# Formation energy, density and lattice parameter a for a set of crystals of the NiAs type

This table holds calculated formation energy, density and lattice parameter a for 8 crystals of the NiAs type. The method is SevenNet-l3i5, the program SevenNet. The formula alone fixes the mean atomic mass, so it is not a result of the calculations.

| crystal | formation energy (eV/atom) | mean atomic mass (u) | density (g/cm³) | a (Å) |
|---|---|---|---|---|
| PdSi | -0.4182 | 67 | 6.967 | 3.628 |
| ZnSe | -0.4101 | 72 | 6.181 | 3.788 |
| LiBi | -0.1796 | 108 | 7.957 | 4.468 |
| FeTe | -0.0027 | 92 | 8.242 | 4.110 |
| CdS | -0.4832 | 72 | 5.694 | 3.873 |
| InP | 0.0504 | 73 | 5.572 | 3.898 |
| AuSn | -0.1898 | 158 | 10.976 | 4.354 |
| PdTe | -0.3675 | 117 | 8.789 | 4.215 |

The lattice parameter a is largest for LiBi and smallest for PdSi, at 4.468 Å and 3.628 Å. The lattice parameter a mostly rises with the mean atomic mass: a higher mean atomic mass tends to mean a larger lattice parameter a. Against this tendency, AuSn has a higher mean atomic mass than LiBi (158 u against 108 u) and yet a smaller lattice parameter a (4.354 Å against 4.468 Å).